# Calculated change in volume per atom, substitution energy and distance to the site's neighbours of point defects in crystals that contain tellurium

I ran rev-vdW-DF2 calculations in Quantum ESPRESSO 7.5 for 11 point defects in crystals that contain tellurium, and the table below gives the change in volume per atom, substitution energy and distance to the site's neighbours that came out of them.

```
crystal     crystal structure                                                                defect  change in volume (%)  substitution energy (eV)  mean distance to neighbours (Å)
Ge2As2Te5               P-3m1                                            Br-doped, cell of 36 atoms                  -0.3                     -0.45                           3.0562
AlGe2SbTe5               P3m1                                            Bi-doped, cell of 36 atoms                  -0.6                      1.01                           2.9669
TiTe2               CdI2 type                                            Bi-doped, cell of 27 atoms                  -0.2                      1.19                           2.9038
HfTiTe2Se2                 Pm                                            Sb-doped, cell of 24 atoms                  -0.8                      1.11                           2.8817
Sc2Ge2Te5               P-3m1                                            Sb-doped, cell of 36 atoms                  -0.8                      0.66                           2.8742
Mo2Te3Se                P-6m2                                            Sb-doped, cell of 36 atoms                   0.1                      1.41                           2.7767
Mo4Te7Se                 P3m1                                            Sb-doped, cell of 36 atoms                  -1.0                      0.99                           2.7375
Ga2TeSe                P6_3mc  Bi-doped, +0.8% biaxial strain in the (0001) plane, cell of 32 atoms                  -0.3                      1.30                           2.7185
WTe2                 P6_3/mmc                                            Br-doped, cell of 24 atoms                  -0.6                      0.09                           2.6305
TiMoTe2S2                P3m1                                            Cl-doped, cell of 24 atoms                   0.2                      0.50                           2.5354
WMoTe3S                  P3m1                                             P-doped, cell of 24 atoms                  -0.4                      1.17                           2.4474
```

No crystal in the table has a change in volume per atom above that of Cl-doped TiMoTe2S2, which is 0.2 %, or below that of Sb-doped Mo4Te7Se, which is -1.0 %. Sorting the table by change in volume per atom does not bring the substitution energy into any recognisable order.